### A data brief on crystals that contain palladium: volume per atom and density

Listed here are 21 crystals that contain palladium together with their volume per atom and density. The values come from optB88-vdW calculations run in CP2K 2026.2. Mean atomic masses are derived from the formulas and are not outputs of the calculations.

| crystal | structure | mean atomic mass (u) | volume per atom (Å³) | density (g/cm³) |
|---|---|---|---|---|
| PdPtSiGe | P2_1/m | 101 | 16.441 | 10.156 |
| SrPd2P2 | I4/mmm | 72 | 18.144 | 6.633 |
| PdSi | Pnma | 67 | 15.367 | 7.267 |
| Ni2PdPtSiGe3 | Pm | 83 | 15.250 | 9.049 |
| PdPtSe4 | P2_1/c | 103 | 23.277 | 7.341 |
| PdGeS3 | C2/m | 55 | 21.791 | 4.195 |
| TiPd | R-3m | 77 | 15.847 | 8.083 |
| PdGe | zinc blende | 90 | 22.771 | 6.529 |
| CaCdPd2 | Heusler | 91 | 19.385 | 7.824 |
| YPd2Sn | Heusler | 105 | 19.935 | 8.756 |
| SrPd2As2 | I4/mmm | 90 | 20.792 | 7.193 |
| Cs2Pd3S4 | Fmmm | 79 | 26.831 | 4.905 |
| LaPd2Ge2 | I4/mmm | 99 | 20.241 | 8.155 |
| Cs2PdPt2S4 | C2/m | 99 | 27.009 | 6.084 |
| PdSe2 | P2_1/c | 88 | 22.624 | 6.468 |
| Zr2Pd | I4/mmm | 96 | 20.286 | 7.882 |
| PdGe | Pnma | 90 | 17.129 | 8.679 |
| PdIrGe2 | P2_1/c | 111 | 16.676 | 11.050 |
| PdTe | zinc blende | 117 | 28.621 | 6.789 |
| GaAuPd2Sn | P3m1 | 120 | 19.525 | 10.176 |
| Pd3Sn | I4/mmm | 109 | 16.901 | 10.758 |

The volume per atom ranges from 15.250 Å³ for Ni2PdPtSiGe3 to 28.621 Å³ for PdTe. Crystals with a larger volume per atom tend to have a lower density. For GaAuPd2Sn and PdSi, the relation is reversed. The volume per atom of GaAuPd2Sn is larger (19.525 Å³ against 15.367 Å³), but its density is higher (10.176 g/cm³ against 7.267 g/cm³). GaAuPd2Sn is the denser of the two even though its volume per atom is larger. The reason is that its atoms are heavier on average, at 120 u against 67 u for PdSi, and density is mean atomic mass over volume per atom. The mean volume per atom is 25.210 Å³ among the 3 crystals that contain sulfur and 19.401 Å³ among those that do not.